# Crystals of space group I4_1/amd: maximum zone-centre phonon frequency without LO shift and mean nearest-neighbour distance

This table gives calculated values of the maximum zone-centre phonon frequency without LO shift and mean nearest-neighbour distance for 8 crystals of space group I4_1/amd, obtained with LDA in Quantum ESPRESSO 7.5.

| crystal | max. phonon at Γ, no LO shift (cm⁻¹) | mean nearest-neighbour distance (Å) |
|---|---|---|
| HfO2 | 671 | 2.040 |
| ZrSiO4 | 1021 | 1.701 |
| SnO2 | 743 | 2.045 |
| ZrO2 | 634 | 2.052 |
| ZrCO4 | 1005 | 1.515 |
| TiO2 | 641 | 1.914 |
| GeO2 | 819 | 1.866 |
| SiO2 | 939 | 1.753 |

The maximum zone-centre phonon frequency without LO shift is highest for ZrSiO4 (1021 cm⁻¹) and lowest for ZrO2 (634 cm⁻¹). In most of the table, where the maximum zone-centre phonon frequency without LO shift is higher, the mean nearest-neighbour distance is smaller. Compare SnO2 (maximum zone-centre phonon frequency without LO shift 743 cm⁻¹, mean nearest-neighbour distance 2.045 Å) with TiO2 (maximum zone-centre phonon frequency without LO shift 641 cm⁻¹, mean nearest-neighbour distance 1.914 Å). The maximum zone-centre phonon frequency without LO shift is higher for SnO2, but the mean nearest-neighbour distance is larger, contrary to the tendency. The maximum zone-centre phonon frequency without LO shift decreases at each step of the series SiO2 939 cm⁻¹, GeO2 819 cm⁻¹, SnO2 743 cm⁻¹, in which only one element changes, moving down a group of the periodic table.